**Crystals of space group P4/mmm that contain sulfur, calculated heat capacity at 300 K, shear modulus, linear thermal expansion coefficient at 300 K and entropy at 298 K**

For 15 crystals of space group P4/mmm that contain sulfur, the heat capacity at 300 K, shear modulus, linear thermal expansion coefficient at 300 K and entropy at 298 K were calculated with PBEsol in Quantum ESPRESSO 7.5 and are given in the table.

```
crystal  isobaric heat capacity at 300 K (J/(K·mol of atoms))  shear modulus (GPa)  linear thermal expansion at 300 K (×10⁻⁶/K)  entropy at 298 K (J/(K·mol of atoms))
Li4SeS                                                  21.85                   30                                         23.0                                  22.47
Ca2TeS                                                  24.75                   31                                         21.3                                  36.94
Ba2TeS                                                  25.30                   21                                         19.4                                  46.95
Sr2TeS                                                  25.02                   27                                         19.3                                  42.22
CaMgS2                                                  23.62                   46                                         17.9                                  28.52
Mg2SeS                                                  23.73                   49                                         16.9                                  29.62
CaPbS2                                                  24.25                   34                                         14.9                                  36.38
LaPbS2                                                  24.90                   25                                         14.8                                  41.34
Sr2SeS                                                  24.45                   32                                         14.3                                  37.47
SrCaS2                                                  23.85                   38                                         14.1                                  31.46
Ba2SeS                                                  24.74                   24                                         14.0                                  42.70
YScS2                                                   23.51                   52                                         12.6                                  28.91
LaYS2                                                   23.84                   44                                         10.9                                  31.97
Y2PS                                                    23.23                   66                                          9.6                                  27.94
La2PS                                                   23.93                   48                                          9.2                                  32.84
```

The highest shear modulus in the table belongs to Y2PS (66 GPa), the lowest to Ba2TeS (21 GPa). Where the shear modulus is higher, the entropy at 298 K is mostly lower. La2PS and Li4SeS do not fit. The shear modulus is higher for La2PS (48 GPa against 30 GPa), while the entropy at 298 K of La2PS is higher (32.84 J/(K·mol of atoms) against 22.47 J/(K·mol of atoms)). For the 3 crystals that contain yttrium, the mean shear modulus is 54 GPa, against 34 GPa for the others.